## Crystals of space group Cm that contain phosphorus and their volume per atom and formation energy

Below you'll find the volume per atom and formation energy of 15 crystals of space group Cm that contain phosphorus. Everything was calculated in VASP 6.6.1 at the rev-vdW-DF2 level.

```
crystal        volume per atom (Å³)  formation energy (eV/atom)
GaB3P2N2                      10.30                       -0.34
InB3P2N2                      11.29                       -0.13
InB5P2N4                      12.25                       -0.22
AlB4P2N3                      12.51                       -0.53
GaB5P2N4                      12.75                       -0.36
AlGaBP3                       16.93                       -0.13
Mn2AsPS6                      20.03                       -0.40
Fe2AsPSe6                     20.58                       -0.16
Ni2AsPSe6                     20.94                       -0.14
BiP5                          21.22                        0.09
Mn2P2Se3S3                    21.61                       -0.34
Mn2As3P2BrCl2                 21.63                       -0.28
Pt2AsPSe6                     22.69                       -0.12
Al3PSeS2                      22.91                       -0.67
Ga3Sb3As4P2                   24.30                       -0.06
```

The largest volume per atom in the table belongs to Ga3Sb3As4P2, at 24.30 Å³, and the smallest to GaB3P2N2, at 10.30 Å³. There's no obvious trend connecting volume per atom with formation energy in these data.